Fermi velocity, density, density of states near the Fermi level and mean nearest-neighbour distance: results for crystals that contain nickel

The table below lists Fermi velocity, density, density of states near the Fermi level and mean nearest-neighbour distance for 13 crystals that contain nickel, calculated with LDA in SIESTA.

| crystal | structure | mean Fermi velocity (×10⁵ m/s) | density (g/cm³) | DOS within 0.2 eV of the Fermi level (states/eV per atom) | mean nearest-neighbour distance (Å) |
|---|---|---|---|---|---|
| CoNiPd2 | Pmmm | 2.856 | 11.216 | 1.17 | 2.570 |
| NiRh3 | P-6m2 | 2.876 | 12.068 | 1.77 | 2.548 |
| TiNi2Sn | Heusler | 3.112 | 8.849 | 0.63 | 2.587 |
| NiPdPtRu | Pmmm | 3.116 | 14.626 | 1.45 | 2.641 |
| CoNiSiGe | Pmm2 | 3.291 | 7.846 | 0.50 | 2.332 |
| NiRu | P4/nmm | 3.609 | 11.342 | 1.25 | 2.487 |
| FeNiPd | Imm2 | 3.696 | 10.310 | 0.73 | 2.497 |
| Ni2Si | antifluorite | 4.558 | 6.868 | 0.67 | 2.252 |
| Ni2CuSn | F-43m | 6.453 | 10.015 | 0.52 | 2.527 |
| InNiAg | I4mm | 6.916 | 10.194 | 0.47 | 2.628 |
| AlNiCu | half-Heusler | 7.340 | 6.158 | 0.51 | 2.355 |
| AlGaNi2 | Heusler | 7.447 | 7.812 | 0.40 | 2.454 |
| GaNi | CsCl type | 7.466 | 9.225 | 0.41 | 2.467 |

Of all entries, NiPdPtRu shows the highest density and AlNiCu the lowest: 14.626 g/cm³ against 6.158 g/cm³. Mean nearest-neighbour distance and density tend to rise together: where mean nearest-neighbour distance is larger, density is usually higher.

TiNi2Sn and NiRu run against this tendency. TiNi2Sn has the larger mean nearest-neighbour distance, 2.587 Å against 2.487 Å, yet its density is lower: 8.849 g/cm³ against 11.342 g/cm³. Another exception: InNiAg has a larger mean nearest-neighbour distance than NiRh3 (2.628 Å versus 2.548 Å), while its density is lower (10.194 g/cm³ versus 12.068 g/cm³).